The table holds calculated band gaps. It covers 10 crystals that contain sulfur. The calculations used mBJ in VASP. The atomic positions and cells were relaxed with r2SCAN before this step. Mean atomic mass comes from the chemical formula alone, not from the calculations.

| crystal | structure | band gap (eV) | mean atomic mass (u) |
|---|---|---|---|
| NaCuH2S2 | Pccm | 2.66 | 25 |
| Mg3ZnS4 | C2/m | 3.04 | 33 |
| Mg3SeS2 | R3 | 4.61 | 36 |
| Ca3ZnS4 | Pm-3m | 1.34 | 39 |
| AlAuS2 | R-3m | 2.52 | 72 |
| LaLu2ScS6 | Pmn2_1 | 2.50 | 73 |
| ZnHgS2 | Pmc2_1 | 1.82 | 83 |
| Cd2SeS | P-6m2 | 1.42 | 84 |
| SnPb4S5 | Immm | 0.80 | 111 |
| Hg5Se2S3 | Cm | 0.34 | 126 |

The largest band gap belongs to Mg3SeS2, at 4.61 eV. The smallest band gap belongs to Hg5Se2S3, at 0.34 eV. The band gap and the mean atomic mass tend to move in opposite directions. A larger band gap usually comes with a lower mean atomic mass. Not every pair fits. For Mg3SeS2 the band gap is 4.61 eV and the mean atomic mass is 36 u. For NaCuH2S2 they are 2.66 eV and 25 u. The mean atomic mass of Mg3SeS2 is higher, although its band gap is larger. The tendency also fails for LaLu2ScS6 compared with Ca3ZnS4. LaLu2ScS6 has the larger band gap (2.50 eV against 1.34 eV). Its mean atomic mass is nevertheless higher (73 u against 39 u).